Data set on crystals of three elements, with density and mean nearest-neighbour distance

The values below were calculated, not measured. They cover density and mean nearest-neighbour distance for 13 crystals of three elements and were obtained with r2SCAN in GPAW.

```
crystal            density (g/cm³)  mean nearest-neighbour distance (Å)
NaAuSe (P6_3/mmc)             7.19                                 2.80
Ti2CoCu (P4/mmm)              6.68                                 2.58
MgCdCu4 (I-4m2)               7.61                                 2.61
Al3Cu4Ru3 (Pm)                8.20                                 2.50
ZrWN2 (P-6)                  10.77                                 2.10
HfTi3O8 (Immm)                5.67                                 1.97
Pb2TeSe (Pmma)                7.92                                 3.20
Mo3Si5C8 (P3m1)               4.80                                 1.92
KNaSe (P4/nmm)                2.48                                 3.09
HfCo2Si2 (I4/mmm)             8.89                                 2.35
Au2BrCl (P3m1)                8.24                                 2.41
In2AsP (P4/mmm)               6.39                                 2.79
TiNbO4 (I-4m2)                4.59                                 1.99
```

Of the crystals listed, Pb2TeSe had the largest mean nearest-neighbour distance, 3.20 Å, and Mo3Si5C8 the smallest mean nearest-neighbour distance, 1.92 Å. In this set, mean nearest-neighbour distance and density appeared unrelated.